For 9 crystals of two elements I computed the bulk modulus and formation energy with PBE in GPAW, and the results are collected in the table below. The mean atomic mass column comes straight from the chemical formula rather than from the calculations.

| crystal | structure | bulk modulus (GPa) | mean atomic mass (u) | formation energy (eV/atom) |
|---|---|---|---|---|
| GaNi | CsCl type | 157.12 | 64.21 | -0.3642 |
| FeSi2 | fluorite | 172.06 | 37.34 | -0.2349 |
| ScBe5 | P6/mmm | 109.37 | 15.00 | -0.2010 |
| InAs | Pa-3 | 48.17 | 94.87 | -0.1392 |
| HgTe | P3_121 | 11.49 | 164.09 | -0.1326 |
| CrW3 | Fm-3m | 287.70 | 150.88 | 0.0603 |
| GaH3 | Fd-3m | 32.35 | 18.19 | 0.2717 |
| InN | NiAs type | 149.43 | 64.41 | 0.4896 |
| Si2C | P-3m1 | 121.17 | 22.73 | 1.0491 |

Of all the entries, CrW3 shows the highest bulk modulus (287.70 GPa) and HgTe the lowest (11.49 GPa). There is no obvious connection between the bulk modulus and the formation energy across these crystals.